## Computed minimum direct gap and ionisation energy of some films with (11-20) faces

Here we compare 9 films with (11-20) faces by their minimum direct gap and ionisation energy. The values are not measured but calculated, with BLYP in SIESTA. The crystal structures had been relaxed beforehand with another method, PBEsol.

| crystal | crystal structure | film | minimum direct gap (eV) | ionisation energy (eV) |
|---|---|---|---|---|
| RhF3(11-20) | R-3c | 4.9 Å | 0.3 | 6.74 |
| Li2NbBiO6(11-20) | R-3 | 5.2 Å | 1.2 | 6.47 |
| YAlO3(11-20) | – | 8 Å, O at the surface | 4.2 | 6.18 |
| MgCdSeS(11-20) | P3m1 | 8.3 Å | 2.6 | 6.04 |
| GaAlAs2(11-20) | R3m | 16.0 Å | 1.2 | 4.81 |
| Ga3SbAsP(11-20) | P3m1 | 6.1 Å | 0.5 | 4.57 |
| LuYO3(11-20) | P3m1 | 3.6 Å | 3.3 | 4.27 |
| Al4C3(11-20) | R-3m | 5.0 Å | 0.5 | 4.18 |
| ScAlN2(11-20) | R-3m | 9.1 Å | 1.4 | 3.34 |

Of all the crystals listed, RhF3(11-20) has the highest ionisation energy (6.74 eV) and ScAlN2(11-20) the lowest (3.34 eV). Knowing the ionisation energy of a crystal in this table tells us little about its minimum direct gap.